# Minimum optical phonon frequency, mean nearest-neighbour distance and band gap of crystals of space group P2_1/m

This table holds calculated minimum optical phonon frequency, mean nearest-neighbour distance and band gap for 11 crystals of space group P2_1/m. The method was PBEsol, and the unnamed program.

```
crystal	min. optical phonon at Γ (cm⁻¹)	mean nearest-neighbour distance (Å)	band gap (eV)
Ti2BC	212.6	2.00	0.0
ZrTiSi2	160.5	2.53	0.0
Si3P2N2	104.7	1.89	0.0
NiPtSiGe	89.4	2.36	0.0
PdPtSi2	64.7	2.42	0.0
Si3Ge	64.6	2.36	0.2
Ge3P2N2	48.6	1.99	0.2
SiGeSn2	42.5	2.50	0.0
Sn3P2N2	33.9	2.18	0.0
SiSn2Pb	22.5	2.63	0.0
Si3C	-638.9	2.01	0.0
```

The minimum optical phonon frequency ranges from -638.9 cm⁻¹ for Si3C to 212.6 cm⁻¹ for Ti2BC. The mean nearest-neighbour distance does not follow the minimum optical phonon frequency in any evident way here. Along Si3P2N2 104.7 cm⁻¹, Ge3P2N2 48.6 cm⁻¹, Sn3P2N2 33.9 cm⁻¹, where a single element moves down its group, the minimum optical phonon frequency decreases from each member to the next. A remark on the table that follows: imaginary phonon frequencies are recorded as negative numbers. Their presence means that the structure is unstable in the form considered.